## Bulk modulus, formation energy and elastic constant C33 of crystals that contain titanium

This table lists 13 crystals that contain titanium. For each one it gives the bulk modulus, formation energy and elastic constant C33. All values were calculated with PET-OMat-S in UPET 0.3.1.

```
crystal,bulk modulus (GPa),formation energy (eV/atom),C33 (GPa)
TiCdCu2S4 (I-42m),72.3,-0.71,87
TiGeSnC (P3m1),82.0,0.44,188
Zr3Ti2Al (R32),91.4,-0.07,175
TiAl2Co (R3m),104.5,-0.14,222
Ti2SnP (P6_3/mmc),104.5,-0.82,178
HfTi3Al2C2 (P3m1),133.3,-0.71,277
TiCoNiSi3 (R3m),151.4,-0.52,246
TiWGe (P-62m),185.2,-0.28,220
ZrTi2N3 (I4/mmm),252.2,-1.74,469
ZrTi4N5 (I4/m),256.5,-1.75,502
TiNbN2 (P-6m2),281.0,-1.34,695
Ti4MoN5 (R-3m),284.8,-1.47,422
HfTi2W3N6 (P3m1),309.5,-0.87,627
```

Now compare the formation energy with the bulk modulus. A higher formation energy mostly comes with a lower bulk modulus. But look at TiAl2Co and TiCdCu2S4. TiAl2Co has the higher formation energy, −0.14 eV/atom against −0.71 eV/atom. Yet its bulk modulus is higher: 104.5 GPa against 72.3 GPa.

Mean formation energy: −1.43 eV/atom for the 5 crystals that contain nitrogen, −0.35 eV/atom for the others. The formation energy runs from −1.75 eV/atom for ZrTi4N5 up to 0.44 eV/atom for TiGeSnC.

These results say nothing about whether the crystals can be made. Some of them have only been proposed on paper.